**Volume per atom, effective hole mass and density for a set of crystals of space group P3m1**

This table holds 16 crystals of space group P3m1. Each row gives the volume per atom, effective hole mass and density, calculated with LDA in GPAW 26.7.0.

```
crystal	volume per atom (Å³)	hole mass (mₑ)	density (g/cm³)
Al2SbP	23.9	0.268	3.6
Al2AsP	21.2	0.332	3.1
InBN2	10.0	0.446	6.4
InAlN2	12.5	0.459	5.6
LaYSe3	26.5	0.295	5.8
GaBN2	8.6	0.719	5.2
YAl2GaN4	12.2	0.821	4.6
Zn2BeS3	16.9	0.422	3.9
Al2TeSe	26.7	0.302	4.0
MgBeHgS3	20.0	0.547	4.6
AlBN2	8.0	0.875	3.4
CdPbTe2	37.6	0.409	6.3
ZnCd3S4	22.4	0.334	4.9
Zn5HgTe6	27.7	0.191	6.5
Ga2AsP	21.2	0.159	4.8
MgZnCd2Te4	31.0	0.224	5.5
```

Ga2AsP shows the smallest effective hole mass, 0.159 mₑ. AlBN2 shows the largest, 0.875 mₑ. The effective hole mass and the volume per atom tend to move in opposite directions. A larger effective hole mass usually goes with a smaller volume per atom. An exception is CdPbTe2 against Ga2AsP. Its effective hole mass is larger (0.409 mₑ against 0.159 mₑ), yet its volume per atom is larger (37.6 Å³ against 21.2 Å³). Replace one element by the next one down its group: AlBN2 0.875 mₑ, GaBN2 0.719 mₑ, InBN2 0.446 mₑ. The effective hole mass decreases at each step. The mean effective hole mass is 0.664 mₑ for the 5 crystals that contain nitrogen and 0.317 mₑ for all others.

LDA tends to underestimate volumes slightly. As a result, its densities are slightly too high.